# Crystals of space group C2 that contain phosphorus compared by band gap, density and mean nearest-neighbour distance

The table collects calculated band gap, density and mean nearest-neighbour distance for 12 crystals of space group C2 that contain phosphorus. The method was r2SCAN, and the program VASP. Note the difference in kind: the mean atomic mass comes from the formula, not from the calculations.

```
crystal,band gap (eV),mean atomic mass (u),density (g/cm³),mean nearest-neighbour distance (Å)
In5As2P3,0.64,81.7,5.065,2.575
Nb3AsP2,0.00,69.3,6.987,2.543
Ta2Nb2AsP3,0.00,89.4,9.147,2.539
Al8Sb4As3P,1.50,59.9,3.881,2.495
GaWP,0.00,94.8,10.908,2.485
Zn2Pb2As3P,0.00,100.1,6.413,2.474
Cd4P6ICl,1.46,66.5,4.705,2.432
Al5As2P3,1.83,37.8,2.932,2.388
Ga5As2P3,1.74,59.1,4.637,2.379
Zn3CuSiSn3P8,0.00,55.7,4.361,2.341
Zn4Si3SnP8,1.57,44.5,3.741,2.292
B5As2P3,1.39,29.7,3.970,1.981
```

Along B5As2P3 1.39 eV, Al5As2P3 1.83 eV, Ga5As2P3 1.74 eV, In5As2P3 0.64 eV, where one element moves down its group while the rest stay the same, the band gap follows no consistent direction. On the whole, the band gap is smaller where the density is higher, though the tendency is not without exceptions. Compare In5As2P3 with Zn3CuSiSn3P8. The density of In5As2P3 is 5.065 g/cm³, that of Zn3CuSiSn3P8 4.361 g/cm³, and yet the band gap of In5As2P3 (0.64 eV) is larger than that of Zn3CuSiSn3P8 (0.00 eV). A similar departure is seen with Ga5As2P3 and Al8Sb4As3P. The density of Ga5As2P3 is higher than that of Al8Sb4As3P, 4.637 g/cm³ against 3.881 g/cm³, but its band gap, 1.74 eV, is larger than that of Al8Sb4As3P, which is 1.50 eV.